For 15 crystals that contain silicon I calculated the volume per atom, formation energy and density with LDA, using the unnamed plane-wave code, and the following table sets out the results. One column differs from the others: the mean atomic mass is given by the formula, not by the calculations.

| crystal | volume per atom (Å³) | mean atomic mass (u) | formation energy (eV/atom) | density (g/cm³) |
|---|---|---|---|---|
| Si4Ge3C (P3m1) | 17.9 | 42.78 | 0.28 | 3.974 |
| SiGe9Sn2 (Cm) | 23.7 | 76.60 | 0.03 | 5.361 |
| Pd4PtRuSi6 (I-42m) | 15.3 | 74.20 | −0.23 | 8.056 |
| Ni2SiGe (P2_1) | 11.6 | 54.53 | −0.35 | 7.810 |
| MoSiGe (I4mm) | 13.8 | 65.55 | −0.39 | 7.893 |
| Hf4W3MoSi8 (Pm) | 15.0 | 99.13 | −0.44 | 10.961 |
| Mo5Si3 (I4/mcm) | 13.8 | 70.50 | −0.45 | 8.477 |
| NiPtSiGe (Pm) | 13.8 | 88.62 | −0.53 | 10.665 |
| La2Mn3AuSi4 (P-4m2) | 16.7 | 75.19 | −0.53 | 7.471 |
| CoNi3Si8 (Imma) | 12.5 | 38.31 | −0.54 | 5.079 |
| Co3Ni2Si10 (C2/m) | 12.3 | 38.34 | −0.60 | 5.162 |
| RuSi (P2_13) | 12.7 | 64.58 | −0.70 | 8.457 |
| Co3NiSi4 (R3) | 10.4 | 43.48 | −0.72 | 6.943 |
| WSiGe2O8 (Cmm2) | 9.4 | 40.43 | −2.23 | 7.147 |
| SiO2 (C222_1) | 14.6 | 20.03 | −3.11 | 2.276 |

Broadly, I see density and mean atomic mass rising and falling together here, in the sense that a higher density tends to come with a higher mean atomic mass. I would point to RuSi and SiGe9Sn2 as a case that goes against this. Although RuSi has the higher density (8.457 g/cm³, compared with 5.361 g/cm³), its mean atomic mass (64.58 u) is lower than that of SiGe9Sn2 (76.60 u). Density is mass over volume per atom, so SiGe9Sn2 can be less dense than RuSi with heavier atoms only because each atom takes more room, at 23.7 Å³ against 12.7 Å³. Among the 3 crystals that contain molybdenum, the density averages 9.110 g/cm³. Among the others it averages 6.533 g/cm³.